Calculated maximum zone-centre phonon frequency without LO shift and minimum optical phonon frequency are given for 12 crystals of space group P3m1. The calculations used PBE+D3(BJ) and were run in VASP 6.6.1. The column of mean atomic mass is included for reference and is determined by composition alone.

```
crystal	max. phonon at Γ, no LO shift (cm⁻¹)	min. optical phonon at Γ (cm⁻¹)	mean atomic mass (u)
W4TeSe7	302.95	17.6	117.98
GaIn3Te2Se2	237.81	17.0	103.42
Ga2In2TeSe3	256.77	19.3	91.70
Hf3SeS5	329.17	21.1	86.08
AlTlAsP	375.40	44.5	84.31
CuSbPBr	300.72	33.4	74.05
Sn4Se3S5	312.88	65.0	72.67
ScInGeS	284.48	79.5	66.12
BaAlGeH	1270.63	111.0	59.49
ZrPCl	356.39	132.8	52.55
GdAlO3	732.41	126.6	46.45
ZnSiN2	1007.92	161.5	30.37
```

At the upper end of the maximum zone-centre phonon frequency without LO shift range is BaAlGeH with 1270.63 cm⁻¹. At the lower end is GaIn3Te2Se2 with 237.81 cm⁻¹. There is a tendency for the minimum optical phonon frequency to be higher in crystals whose maximum zone-centre phonon frequency without LO shift is higher, with some exceptions. The tendency does not hold for Hf3SeS5 compared with ScInGeS. With a higher maximum zone-centre phonon frequency without LO shift (329.17 cm⁻¹, against 284.48 cm⁻¹ for ScInGeS), Hf3SeS5 has a lower minimum optical phonon frequency, 21.1 cm⁻¹ against 79.5 cm⁻¹. The mean maximum zone-centre phonon frequency without LO shift is 792.81 cm⁻¹ over the 3 crystals that contain aluminium and 376.57 cm⁻¹ over all other entries.